For 6 crystals that contain niobium, the volume per atom, formation energy and density of states near the Fermi level were calculated with PBE using Quantum ESPRESSO. The results are given below.

```
crystal     structure  volume per atom (Å³)  formation energy (eV/atom)  DOS within 0.2 eV of the Fermi level (states/eV per atom)
TaNb3N4          Cmmm                  10.8                       -0.97                                                        0.5
BaSrNb2O6       Fm-3m                  13.7                       -2.83                                                        0.3
NbCrN          P4/nmm                  11.2                       -0.78                                                        0.4
Sr2NbRuO6        I4/m                  12.8                       -2.43                                                        0.3
Nb2SiC           R-3m                  14.3                       -0.45                                                        0.7
Ta2Nb3C2N3       Amm2                  11.2                       -0.81                                                        0.5
```

The largest volume per atom in the table belongs to Nb2SiC, at 14.3 Å³. The smallest volume per atom belongs to TaNb3N4, at 10.8 Å³. In these data, the formation energy gives no clear indication of the volume per atom. The mean volume per atom is 11.1 Å³ among the 3 crystals that contain nitrogen and 13.6 Å³ among the others. Volumes calculated with PBE are typically a little larger than measured ones, so the densities are somewhat low. Whether every crystal listed here can be synthesized is not shown by calculations of this kind. Some are known only as hypothetical structures.